This table contains 8 crystals that contain antimony with their density, formation energy and mean nearest-neighbour distance, calculated with PBEsol in VASP 6.6.1. The column for mean atomic mass is computed from the formula alone. Not all of these crystals are necessarily makeable. The calculations do not address this, and some crystals exist only on paper.

```
crystal	structure	mean atomic mass (u)	density (g/cm³)	formation energy (eV/atom)	mean nearest-neighbour distance (Å)
AlBSbAs	P3m1	59	4.8	0.367	2.312
Ni3Ag3Sb2	P4mm	93	9.9	0.018	2.660
Al5InSb6	Pm	82	4.5	-0.099	2.676
AlIn5SbAs3P2	Cm	84	5.1	-0.187	2.558
BaNa2CdSb2	Pmc2_1	90	4.9	-0.617	3.125
Li2Co3SbO8	R-3m	31	5.4	-1.521	1.922
Li3Mn3SbO8	C2/m	29	4.6	-1.738	1.987
ErSbO4	I-4m2	59	6.6	-2.282	2.019
```

A higher mean atomic mass mostly goes with a larger mean nearest-neighbour distance. The tendency does not hold for Ni3Ag3Sb2 compared with Al5InSb6. Although Ni3Ag3Sb2 has the higher mean atomic mass (93 u, against 82 u for Al5InSb6), its mean nearest-neighbour distance of 2.660 Å is smaller than the 2.676 Å of Al5InSb6. Mean nearest-neighbour distance ranges from 1.922 Å for Li2Co3SbO8 to 3.125 Å for BaNa2CdSb2.